Results for crystals that contain tungsten: elastic constant C44, formation energy and bulk modulus

The values below are elastic constant C44, formation energy and bulk modulus of 14 crystals that contain tungsten, computed with PET-OMat-S as implemented in UPET.

```
crystal,structure,C44 (GPa),formation energy (eV/atom),bulk modulus (GPa)
Hf3W3CN5,P3m1,172.4,-0.7965,292.99
WSi4C5,R3m,99.6,-0.0333,212.51
Ta3Al2W3C4,P-3m1,147.7,-0.2692,223.07
TaWCN,P-6,156.8,-0.3949,309.58
Ta4Cr3WN8,P-6m2,124.2,-0.7628,273.92
AgW4,I4/mmm,97.9,0.4488,214.46
Nb2Fe8WMo,P3m1,79.3,-0.0648,156.47
Zr2Fe8WMo,P3m1,52.6,-0.0755,107.93
WMo,CsCl type,122.9,-0.0139,272.54
Rb2WCl6,Fm-3m,7.0,-1.5715,11.73
Ti2TaRu4W,P4/mmm,81.8,-0.3498,232.47
HfWN2,P-3m1,214.3,-0.8038,309.38
TiCu2AgW,I4mm,78.7,0.2232,143.55
HfW2,cubic Laves,96.9,-0.1487,212.76
```

- As a tendency, the elastic constant C44 grows with the bulk modulus across these crystals.
- The tendency does not hold for Ti2TaRu4W and WSi4C5. With 232.47 GPa against 212.51 GPa, Ti2TaRu4W leads in bulk modulus, while its elastic constant C44 of 81.8 GPa is lower than the 99.6 GPa of WSi4C5.
- A mean elastic constant C44 of 166.9 GPa holds for the 4 crystals that contain nitrogen, and a mean of 86.4 GPa for all others.